# Calculated minimum direct gap and transverse speed of sound for crystals of space group I-4m2

The table lists the minimum direct gap and transverse speed of sound of 9 crystals of space group I-4m2, all calculated with PBEsol in VASP. Whether all of these crystals can be made remains open, since calculations of this kind do not settle it. Some exist only on paper.

```
crystal    minimum direct gap (eV)  transverse speed of sound (km/s)
Cd5Te4Se                     0.526                               1.6
AlB2PN2                      1.100                               7.2
Zn3Hg2Te5                    0.195                               1.7
Zn2BeSeS2                    2.321                               3.0
Al2InAs3                     0.985                               2.8
AlIn2P3                      1.267                               3.0
Al3SbAs2                     1.104                               3.0
YTaSi2O8                     3.624                               4.2
AlB2N3                       3.432                               8.0
```

On the whole, the crystals with the higher transverse speed of sound also have the larger minimum direct gap. The tendency fails for AlB2PN2 against Zn2BeSeS2: the transverse speed of sound of AlB2PN2 is higher (7.2 km/s versus 3.0 km/s), and still its minimum direct gap is smaller (1.100 eV versus 2.321 eV). We find the highest transverse speed of sound for AlB2N3, at 8.0 km/s, and the lowest transverse speed of sound for Cd5Te4Se, at 1.6 km/s.